Using VASP at the mTASK level, I obtained the band gaps of 7 crystals that contain fluorine, as listed below. I took the crystal structures from earlier relaxations with r2SCAN. The column of mean atomic mass needs no calculation, since the formula determines it.

| crystal | structure | mean atomic mass (u) | band gap (eV) |
|---|---|---|---|
| CaF2 | Pnnm | 26.0 | 11.757 |
| CaF2 | fluorite | 26.0 | 11.316 |
| Li2PbF6 | P321 | 37.2 | 5.282 |
| Ca2CdSe2F2 | P-4m2 | 55.5 | 3.793 |
| Ba2CdSe2F2 | P-4m2 | 83.3 | 3.542 |
| Sc2In2P3F3 | C2 | 46.9 | 1.402 |
| Sc2In2Sb3F3 | C2 | 74.2 | 0.208 |

The band gap ranges from 0.208 eV for Sc2In2Sb3F3 up to 11.757 eV for CaF2 (Pnnm). In most cases, the crystal with the larger band gap has the lower mean atomic mass. I note an exception in Ca2CdSe2F2 and Sc2In2P3F3: Ca2CdSe2F2 has the larger band gap (3.793 eV, against 1.402 eV for Sc2In2P3F3), while its mean atomic mass of 55.5 u is higher than the 46.9 u of Sc2In2P3F3. Of the crystals in the table, 3 contain calcium. Their mean band gap is 8.955 eV, against 2.608 eV for the remaining ones.